Computed density of states near the Fermi level, change in volume per atom and distance to the site's neighbours for point defects in crystals that contain lead

We calculated the density of states near the Fermi level, change in volume per atom and distance to the site's neighbours of 6 point defects in crystals that contain lead. The method was r2SCAN, and the runs were done in VASP 6.6.1.

```
crystal   crystal structure                      defect  DOS within 0.4 eV of the Fermi level (states/eV per atom)  change in volume (%)  mean distance to neighbours (Å)
PbO2                   Pnma  Sn-doped, cell of 24 atoms                                                      0.467                  -1.6                           2.1729
TaPbS2             P6_3/mmc                       25% O                                                      0.301                  -8.5                           2.2127
Ag5Pb2O6              P-31m  Bi-doped, cell of 26 atoms                                                      0.065                   1.0                           2.3321
ZnPd6Pb              P4/mmm  Al-doped, cell of 32 atoms                                                      0.757                  -1.9                           2.7446
Mg2Pb          antifluorite  In-doped, cell of 24 atoms                                                      0.137                   1.7                           3.0363
GePb            zinc blende                      25% Bi                                                      0.250                   3.0                           2.8082
```

In the table, In-doped Mg2Pb has the largest distance to the site's neighbours. That value is 3.0363 Å. At the other end sits Sn-doped PbO2, with 2.1729 Å. The distance to the site's neighbours and the change in volume per atom tend to move together. A larger distance to the site's neighbours usually comes with a larger change in volume per atom. There can be exceptions. TaPbS2 with 25% O and Sn-doped PbO2 break the pattern. The distance to the site's neighbours of TaPbS2 with 25% O is larger: 2.2127 Å against 2.1729 Å. But its change in volume per atom is smaller: -8.5 % against -1.6 %.